Table of formation energy, mean nearest-neighbour distance and density for crystals that contain mercury

Listed are 16 crystals that contain mercury with their formation energy, mean nearest-neighbour distance and density, all calculated with LDA as implemented in CP2K 2026.2.

| crystal | formation energy (eV/atom) | mean nearest-neighbour distance (Å) | density (g/cm³) |
|---|---|---|---|
| HgPbSb2Te5 (P3m1) | -0.1583 | 3.040 | 7.84 |
| CdHg4Te4Se (R-3m) | -0.1268 | 2.934 | 9.67 |
| Al3Hg5 (C2) | 0.0698 | 2.733 | 10.81 |
| Cd3Hg2Te3S2 (Cm) | -0.3409 | 2.628 | 6.63 |
| MgCd2Hg2Te3S2 (Cm) | -0.4701 | 2.615 | 6.22 |
| MgHgSe2 (R3m) | -0.6724 | 2.584 | 5.88 |
| Zn5HgTe4Se2 (P3m1) | -0.4172 | 2.533 | 6.24 |
| Hg6SeS5 (P3m1) | -0.2581 | 2.533 | 7.88 |
| Hg7SeS6 (Imm2) | -0.2642 | 2.528 | 7.88 |
| ZnCd2HgSe4 (Pm) | -0.4651 | 2.523 | 6.41 |
| Cd5HgS6 (P3m1) | -0.6004 | 2.513 | 5.40 |
| ZnHgSe2 (P3m1) | -0.4065 | 2.479 | 7.09 |
| Rb2HgF4 (I4/mmm) | -2.3183 | 2.342 | 5.46 |
| Zn3HgS4 (P-4m2) | -0.7641 | 2.329 | 5.43 |
| HgPbF6 (P4/mmm) | -1.7204 | 2.086 | 5.50 |
| CaMg2Hg3O6 (C2/m) | -1.7721 | 2.016 | 7.73 |

- The mean nearest-neighbour distance ranges from 2.016 Å for CaMg2Hg3O6 to 3.040 Å for HgPbSb2Te5.
- Crystals with a higher formation energy mostly have a larger mean nearest-neighbour distance as well, though not without exception.
- The tendency does not hold for ZnHgSe2 and MgHgSe2. With a higher formation energy (-0.4065 eV/atom against -0.6724 eV/atom), ZnHgSe2 still has a smaller mean nearest-neighbour distance (2.479 Å against 2.584 Å).
- Another counterexample comes from Hg7SeS6, whose formation energy (-0.2642 eV/atom) is higher than that of MgCd2Hg2Te3S2 (-0.4701 eV/atom). Its mean nearest-neighbour distance, however, is smaller, at 2.528 Å versus 2.615 Å for MgCd2Hg2Te3S2.